## Computed volume per atom and maximum atomic spin moment, crystals that contain indium

Scope: 14 crystals that contain indium. Quantities: volume per atom and maximum atomic spin moment. Method: PBE, run in VASP. Whether all listed crystals can be made is not established by these calculations. Some are known only on paper.

```
crystal       structure  volume per atom (Å³)  max. spin moment of an atom (μB)
GdInN2             R-3m                 14.24                               6.8
Ba3Mn4InHg6        Immm                 27.09                               3.8
MnInNiSn          F-43m                 18.40                               3.7
Mn4InCd9           Cmcm                 20.49                               3.5
Ba2NdIn         Heusler                 41.41                               3.5
Mn2In8NiCu         P422                 20.40                               3.0
LaMn2In6Ni         Pmmn                 21.61                               3.0
InFe3        Cu3Au type                 13.83                               2.4
Lu2In3Fe       P6_3/mmc                 23.20                               2.4
Y2InFe           P6_3cm                 23.14                               1.8
KIn2Co4          I4/mcm                 18.84                               1.4
CaLu2In7Ni2        R-3m                 22.98                               0.0
La11In9Co4         Cmmm                 27.24                               0.0
Ti4In5Fe2          P2/m                 18.30                               0.0
```

Ba2NdIn has the largest volume per atom in the table, 41.41 Å³, and InFe3 the smallest, 13.83 Å³. No clear relation between the maximum atomic spin moment and the volume per atom is apparent in these data.